A table of 7 films that contain arsenic is given below, with the minimum direct gap and electron affinity of each. These quantities were computed with PBEsol+D3(BJ), and VASP was used for the calculations. The crystal structures used here had been relaxed beforehand with a different method, PBEsol.

| crystal | crystal structure | film | minimum direct gap (eV) | electron affinity (eV) |
|---|---|---|---|---|
| InBAsP(11-20) | P3m1 | 3.7 Å | 1.07 | 4.37 |
| GaAlAs2(010) | Pmc2_1 | 13.8 Å | 1.18 | 3.93 |
| AlGa3In2As6(10-10) | P31m | 12.3 Å | 0.99 | 3.99 |
| Cd2AsBr(11-20) | P3m1 | 4.4 Å | 2.19 | 3.68 |
| CdAs(010) | Pbca | 11.7 Å | 0.53 | 4.20 |
| GaAs(110) | zinc blende | 4.0 Å | 1.68 | 3.74 |
| Al3InSb3As(11-20) | R3m | 8.7 Å | 0.59 | 4.20 |

It can be seen that minimum direct gap and electron affinity mostly run in opposite directions: the crystals with a larger minimum direct gap usually have a smaller electron affinity. An exception to this tendency is formed by InBAsP(11-20) and CdAs(010). The minimum direct gap of InBAsP(11-20) is larger (1.07 eV against 0.53 eV), yet its electron affinity (4.37 eV) is larger than that of CdAs(010) (4.20 eV).